### Maximum shift of a host atom and defect formation energy of germanium interstitials in crystals that contain germanium: calculated values

For 18 germanium interstitials in crystals that contain germanium, the maximum shift of a host atom and defect formation energy were calculated with UPET at the PET-OMat-S level. The results are given in the table.

| crystal | crystal structure | defect | max. shift of a host atom (Å) | defect formation energy (eV) |
|---|---|---|---|---|
| Zr2SiGeS2 | P-4m2 | Ge interstitial, cell of 25 atoms | 0.389 | 5.93 |
| ZnGeO3 | R-3 | Ge interstitial, cell of 41 atoms | 0.617 | 5.58 |
| ScInSiGeO7 | P1 | Ge interstitial, cell of 34 atoms | 1.441 | 3.66 |
| Si5Ge | I-4m2 | Ge interstitial, cell of 31 atoms | 0.128 | 3.65 |
| Si2Ge | Pm | Ge interstitial, cell of 25 atoms | 1.346 | 3.46 |
| Si5Ge3 | Amm2 | Ge interstitial, cell of 33 atoms | 0.119 | 3.42 |
| Si14GeSn | P-42m | Ge interstitial, cell of 33 atoms | 0.142 | 3.29 |
| Si3Ge | Amm2 | Ge interstitial, +0.75% biaxial strain in the (11-20) plane, cell of 33 atoms | 0.165 | 3.27 |
| Si3Ge4Sn | I-42m | Ge interstitial, cell of 33 atoms | 0.189 | 3.08 |
| Ge | diamond | Ge interstitial, cell of 33 atoms | 0.137 | 2.96 |
| Ge4SN4O | Cm | Ge interstitial, cell of 31 atoms | 0.653 | 2.83 |
| Si2GeSn | Pmm2 | Ge interstitial, cell of 33 atoms | 0.107 | 2.51 |
| Th2SiGe | Pmc2_1 | Ge interstitial, cell of 33 atoms | 0.585 | 2.06 |
| LaAl2Ge2 | P-3m1 | Ge interstitial, −1.5% biaxial strain in the (0001) plane, cell of 46 atoms | 0.179 | 1.88 |
| GeAs | I4mm | Ge interstitial, cell of 33 atoms | 0.634 | 1.77 |
| Ge2Sn | P-6m2 | Ge interstitial, cell of 37 atoms | 0.077 | 1.66 |
| FeGe | P6/mmm | Ge interstitial, cell of 37 atoms | 1.150 | 1.55 |
| Ca3Al2Ge2 | Immm | Ge interstitial, cell of 36 atoms | 1.247 | 1.01 |

The maximum shift of a host atom and the defect formation energy appear to be unrelated within this set.